For 7 crystals of space group P3m1, the maximum zone-centre phonon frequency without LO shift and mean nearest-neighbour distance were calculated at the PBEsol level in VASP. The results are tabulated below.

| crystal | max. phonon at Γ, no LO shift (cm⁻¹) | mean nearest-neighbour distance (Å) |
|---|---|---|
| MgPbTeSe | 275.2 | 2.7629 |
| AlGa2Sb3 | 319.5 | 2.6518 |
| Zn2CdSeS2 | 332.6 | 2.3632 |
| Al4BiAs3 | 352.7 | 2.4963 |
| CaHfS3 | 366.9 | 2.5910 |
| Al3InAs2P2 | 424.2 | 2.4366 |
| InBAsP | 691.3 | 2.1478 |

Crystals with a higher maximum zone-centre phonon frequency without LO shift generally had a smaller mean nearest-neighbour distance. Against the tendency, CaHfS3 shows a higher maximum zone-centre phonon frequency without LO shift than Zn2CdSeS2 (366.9 cm⁻¹ vs. 332.6 cm⁻¹), while its mean nearest-neighbour distance is larger (2.5910 Å vs. 2.3632 Å). The 3 crystals that contain arsenic had a mean maximum zone-centre phonon frequency without LO shift of 489.4 cm⁻¹, the others one of 323.6 cm⁻¹.

These calculations did not establish whether every crystal listed could be made. Some of them existed only on paper.